Calculated lattice parameter a and band gap in crystals of space group Imma

Calculated lattice parameter a and band gap are given here for 8 crystals of space group Imma. The method is PBE+D3(BJ), and the program is CP2K. No calculation enters the mean atomic mass. It is fixed by the composition.

\begin{tabular}{lrrr}
\hline
crystal & a (Å) & band gap (eV) & mean atomic mass (u) \\
\hline
CaMg & 7.061 & 0.00 & 32.2 \\
LuGaSn & 5.199 & 0.00 & 121.1 \\
MgZnCu & 4.990 & 0.00 & 51.1 \\
SnSeS & 7.461 & 0.30 & 76.6 \\
SrSnO3 & 5.789 & 1.48 & 50.9 \\
MgSnO2 & 5.567 & 1.69 & 43.8 \\
LiAlH2CO5 & 5.579 & 5.07 & 12.8 \\
BaSrCl2F2 & 6.042 & 5.65 & 55.6 \\
\hline
\end{tabular}

Of the crystals in the table, SnSeS has the largest lattice parameter a, at 7.461 Å. The smallest lattice parameter a belongs to MgZnCu, at 4.990 Å. No clear link between the band gap and the lattice parameter a appears in these data.